# Transverse speed of sound, density and Young's modulus for crystals that contain antimony

The transverse speed of sound, density and Young's modulus given here for 13 crystals that contain antimony come from PBEsol calculations in VASP.

| crystal | structure | transverse speed of sound (km/s) | density (g/cm³) | Young's modulus (GPa) |
|---|---|---|---|---|
| NbSb2 | C2/m | 3.0 | 8.40 | 186 |
| YSbO4 | I4_1/amd | 2.9 | 5.21 | 122 |
| Sc2NiPdSb2 | P-4m2 | 2.9 | 7.05 | 153 |
| Al4GaSb2As3 | I-4m2 | 2.9 | 4.25 | 88 |
| FeSbI | Pmn2_1 | 2.8 | 7.96 | 150 |
| Mg4Ni3AgSb4 | P-43m | 2.7 | 6.28 | 113 |
| Al5BSb6 | P3m1 | 2.6 | 4.42 | 75 |
| SrMg2Sb2 | P-3m1 | 2.5 | 4.25 | 66 |
| Lu2InSbO6 | R3 | 2.5 | 8.28 | 135 |
| NaSrSb | P-62m | 2.4 | 4.14 | 55 |
| In4SbAsP2 | P-42m | 2.2 | 5.27 | 67 |
| InSb | Cmcm | 1.7 | 7.27 | 56 |
| K2AuSb | Cmcm | 1.3 | 5.02 | 23 |

As a rule, the Young's modulus is higher where the density is higher. InSb is an exception: its density is higher than that of YSbO4 (7.27 g/cm³ against 5.21 g/cm³), yet its Young's modulus is lower (56 GPa against 122 GPa). The same reversal holds for K2AuSb relative to Al4GaSb2As3: a higher density (5.02 g/cm³ against 4.25 g/cm³) together with a lower Young's modulus (23 GPa against 88 GPa). The density ranges from 4.14 g/cm³ for NaSrSb to 8.40 g/cm³ for NbSb2.